Calculated elastic constant C13 and bulk modulus for crystals of space group P6_3mc

What follows are calculated elastic constant C13 and bulk modulus for 13 crystals of space group P6_3mc. I did the calculations in UPET at the PET-OMAD-S level. Keep in mind that the mean atomic mass is not a computed result. It is fixed by the composition.

```json
[
  {"crystal": "NaSnAs", "C13 (GPa)": 15.9, "mean atomic mass (u)": 72, "bulk modulus (GPa)": 28},
  {"crystal": "ScTaInC", "C13 (GPa)": 68.1, "mean atomic mass (u)": 88, "bulk modulus (GPa)": 122},
  {"crystal": "KGeSb", "C13 (GPa)": 17.7, "mean atomic mass (u)": 78, "bulk modulus (GPa)": 27},
  {"crystal": "TaInC2", "C13 (GPa)": 110.1, "mean atomic mass (u)": 80, "bulk modulus (GPa)": 148},
  {"crystal": "NaHgP", "C13 (GPa)": 7.0, "mean atomic mass (u)": 85, "bulk modulus (GPa)": 32},
  {"crystal": "NbInC2", "C13 (GPa)": 106.2, "mean atomic mass (u)": 58, "bulk modulus (GPa)": 143},
  {"crystal": "HgZnTe2", "C13 (GPa)": 30.4, "mean atomic mass (u)": 130, "bulk modulus (GPa)": 44},
  {"crystal": "TaGaC2", "C13 (GPa)": 99.4, "mean atomic mass (u)": 69, "bulk modulus (GPa)": 165},
  {"crystal": "MgHgPtSi", "C13 (GPa)": 62.2, "mean atomic mass (u)": 112, "bulk modulus (GPa)": 108},
  {"crystal": "NbAlC2", "C13 (GPa)": 123.7, "mean atomic mass (u)": 36, "bulk modulus (GPa)": 152},
  {"crystal": "VSiC2", "C13 (GPa)": 121.3, "mean atomic mass (u)": 26, "bulk modulus (GPa)": 205},
  {"crystal": "MgZnCdTe3", "C13 (GPa)": 26.1, "mean atomic mass (u)": 97, "bulk modulus (GPa)": 40},
  {"crystal": "ScCdGe", "C13 (GPa)": 51.3, "mean atomic mass (u)": 77, "bulk modulus (GPa)": 80}
]
```

Where the elastic constant C13 is higher, the bulk modulus is mostly higher as well. KGeSb and NaHgP don't fit the trend. Although KGeSb has the higher elastic constant C13 (17.7 GPa versus 7.0 GPa), its bulk modulus is lower: 27 GPa against 32 GPa. For the 6 crystals that contain carbon I get a mean bulk modulus of 156 GPa, against 51 GPa for all the others. VSiC2 comes out on top in bulk modulus at 205 GPa, while KGeSb sits at the bottom with 27 GPa.